Calculated Debye temperature, formation energy, bulk modulus and shear modulus of crystals of four elements

In this round I calculated Debye temperature, formation energy, bulk modulus and shear modulus for 13 crystals of four elements using UPET with PET-OMAD-S+D3(BJ), and I list the values here.

| crystal | structure | elastic Debye temperature (K) | formation energy (eV/atom) | bulk modulus (GPa) | shear modulus (GPa) |
|---|---|---|---|---|---|
| Y2ScAlN4 | Cm | 684.1 | -1.751 | 180.0 | 119.52 |
| Y2ScGaN4 | P2/m | 598.7 | -1.537 | 178.8 | 103.33 |
| YScAl2N4 | P-42m | 483.6 | -1.472 | 162.9 | 44.89 |
| Zr3HfSi4Se4 | I4mm | 439.2 | -1.242 | 124.2 | 83.84 |
| ZrHf3Si4Se4 | I4mm | 405.1 | -1.195 | 128.5 | 85.65 |
| ScSbTe2Se | P2_1/m | 217.8 | -0.776 | 40.8 | 24.06 |
| AlInBN3 | Cm | 645.4 | -0.747 | 213.6 | 94.30 |
| Zn6TeSe3S2 | C2 | 278.1 | -0.629 | 69.0 | 28.49 |
| Al5SbAs2P2 | I-4m2 | 374.4 | -0.330 | 74.0 | 35.06 |
| Zn2GeSnN4 | Pc | 498.2 | -0.270 | 163.6 | 76.81 |
| Al2GaIn2As5 | R3m | 281.3 | -0.223 | 64.8 | 29.89 |
| Al2GaSb2As | I-4m2 | 283.4 | -0.128 | 59.5 | 30.17 |
| In6Sb2AsP3 | P31m | 224.3 | -0.056 | 57.8 | 22.71 |

In6Sb2AsP3 comes out with the highest formation energy in the table, -0.056 eV/atom, while the lowest formation energy, -1.751 eV/atom, belongs to Y2ScAlN4. As far as I can see, the shear modulus tends to run against the formation energy: where the formation energy is higher, the shear modulus is usually lower. The trend does not hold for AlInBN3 and YScAl2N4. Although the formation energy of AlInBN3 is higher (-0.747 eV/atom compared with -1.472 eV/atom), its shear modulus of 94.30 GPa is higher than the 44.89 GPa of YScAl2N4. I also found Zn2GeSnN4 and ScSbTe2Se to go against the trend. The formation energy of Zn2GeSnN4 is higher, at -0.270 eV/atom compared with -0.776 eV/atom for ScSbTe2Se, but its shear modulus is higher, at 76.81 GPa against 24.06 GPa. For the 3 entries that contain yttrium, I get a mean formation energy of -1.587 eV/atom. The other crystals give a mean of -0.560 eV/atom.